# Substitution energy and density of states near the Fermi level for point defects in crystals that contain titanium

Below are 16 point defects in crystals that contain titanium with their substitution energy and density of states near the Fermi level. Each value was computed in VASP 6.6.1 at the PBEsol level.

| crystal | crystal structure | defect | substitution energy (eV) | DOS within 0.4 eV of the Fermi level (states/eV per atom) |
|---|---|---|---|---|
| Ti2TaWN4 | P3m1 | B-doped, cell of 32 atoms | 2.0 | 0.437 |
| TiW2CN2 | P-6m2 | Bi-doped, cell of 24 atoms | 7.9 | 0.337 |
| TiNiSi2 | Pmmm | Hf-doped, cell of 32 atoms | 0.4 | 0.499 |
| Ti | fcc | Mn-doped, cell of 27 atoms | 0.4 | 1.627 |
| HfTiN2 | P-6m2 | Sn-doped, cell of 36 atoms | 6.8 | 0.318 |
| TiMoN2 | P-6 | In-doped, cell of 36 atoms | 3.6 | 0.216 |
| TiNb2Mo4 | Fmm2 | Sn-doped, cell of 28 atoms | -0.2 | 0.784 |
| TiTaSi4 | F222 | In-doped, cell of 36 atoms | 1.8 | 0.273 |
| Ti2CuAuSi4 | P-4m2 | Ta-doped, cell of 32 atoms | 0.3 | 0.404 |
| ZrTi2CN2 | I4/mmm | V-doped, cell of 30 atoms | 1.6 | 0.377 |
| Ti2MnFeO6 | R3 | Co-doped, cell of 40 atoms | 1.1 | 0.372 |
| TiC | rock salt | Bi-doped, cell of 32 atoms | 9.2 | 0.227 |
| Ti8C5 | R-3m | P-doped, cell of 26 atoms | 0.2 | 0.493 |
| Ti2BrN | P-6m2 | O-doped, −1% biaxial strain in the (0001) plane, cell of 36 atoms | -1.6 | 0.605 |
| Sr2TiNbO6 | I4/m | K-doped, cell of 30 atoms | 1.6 | 0.181 |
| TiWCS | P-6m2 | Mo-doped, cell of 32 atoms | -0.5 | 0.439 |

The density of states near the Fermi level spans from 0.181 states/eV per atom for K-doped Sr2TiNbO6 to 1.627 states/eV per atom for Mn-doped Ti. A higher substitution energy usually goes with a lower density of states near the Fermi level in this table. Bi-doped TiW2CN2 goes against this. Its substitution energy is higher than that of K-doped Sr2TiNbO6 (7.9 eV against 1.6 eV). Yet its density of states near the Fermi level is higher (0.337 states/eV per atom against 0.181 states/eV per atom). Likewise, Mn-doped Ti does not follow the tendency when set against Mo-doped TiWCS. Its substitution energy is 0.4 eV, while Mo-doped TiWCS has -0.5 eV. So Mn-doped Ti has the higher substitution energy. Its density of states near the Fermi level of 1.627 states/eV per atom is still higher than the 0.439 states/eV per atom of Mo-doped TiWCS. All defects are taken as neutral. Defect energies refer to exchange of atoms with the pure elements.